For each of 6 crystals of space group Cmmm that contain oxygen, the table shows the band gap, density and volume per atom. These figures were computed with r2SCAN, using the unnamed plane-wave code.

\begin{tabular}{lrrr}
\hline
crystal & band gap (eV) & density (g/cm³) & volume per atom (Å³) \\
\hline
WMoO6 & 0.6 & 5.23 & 14.9 \\
TiWO4 & 0.0 & 7.58 & 10.8 \\
TiNb3O8 & 0.0 & 5.49 & 11.5 \\
TaVO5 & 0.0 & 4.33 & 17.1 \\
ReMoO6 & 0.0 & 5.36 & 14.7 \\
TaBiO4 & 2.1 & 8.88 & 14.2 \\
\hline
\end{tabular}

- There is a broad trend in the table. A larger volume per atom tends to go with a lower density, though not in every case.
- TaBiO4 and TiWO4 go against this. Although TaBiO4 has the larger volume per atom of the two (14.2 Å³ and 10.8 Å³), its density of 8.88 g/cm³ is higher than the 7.58 g/cm³ of TiWO4.
- Per atom, TaBiO4 occupies more space than TiWO4. It is still the denser of the two, since its atoms weigh 75.7 u on average, while those of TiWO4 weigh 49.3 u.
- The density ranges from 4.33 g/cm³ for TaVO5 to 8.88 g/cm³ for TaBiO4.